Below: work function and net spin moment per atom for 9 single layers that contain bromine, as calculated with PBEsol in VASP 6.6.1.

| crystal | work function (eV) | net moment per atom (μB) |
|---|---|---|
| CrNiBr6 | 5.988 | 0.25 |
| RuBr3 | 5.474 | 0.25 |
| VBr3 | 5.444 | 0.50 |
| MgFeI2BrCl | 5.035 | 0.67 |
| NiPd5Br2 | 5.033 | 0.33 |
| CoPd5Br2 | 4.986 | 0.53 |
| TiBr3 | 4.879 | 0.25 |
| VPd5Br2 | 4.805 | 0.12 |
| CrFeBr4 | 4.598 | 1.22 |

Of the crystals in the table, CrNiBr6 had the largest work function (5.988 eV) and CrFeBr4 the smallest work function (4.598 eV). In this table, knowing the work function of a crystal said little about its net spin moment per atom.